**Work function and mean nearest-neighbour distance for a set of films with (010) faces**

For 9 films with (010) faces, work function and mean nearest-neighbour distance were computed at the RPBE level using SIESTA and are summarized in the table.

```
crystal,crystal structure,film,work function (eV),mean nearest-neighbour distance (Å)
CuAuSn8(010),C222,5.9 Å,3.581,2.818
PtOsO4(010),Cmmm,12.9 Å,6.041,1.984
Ga3SbP2(010),Imm2,6.1 Å,4.409,2.470
NiPdSi2(010),–,"11 Å, Si at the surface",4.489,2.363
TiNbRe2(010),–,"9 Å, Nb at the surface",4.257,2.658
Ni2Pd2Si3Sn(010),–,"11 Å, Sn at the surface",4.094,2.412
TiRe(010),–,"9 Å, Ti at the surface",4.107,2.650
NiCu4Ag(010),Cm,3.7 Å,4.296,2.516
TiAlRe2(010),–,"9 Å, Al at the surface",4.313,2.637
```

The mean nearest-neighbour distance of CuAuSn8(010), 2.818 Å, is the maximum of the set. The minimum, 1.984 Å, belongs to PtOsO4(010). In most cases the mean nearest-neighbour distance is smaller where the work function is larger. TiAlRe2(010) deviates from this trend: its work function (4.313 eV) exceeds that of Ni2Pd2Si3Sn(010) (4.094 eV), yet its mean nearest-neighbour distance (2.637 Å) is larger than that of Ni2Pd2Si3Sn(010) (2.412 Å).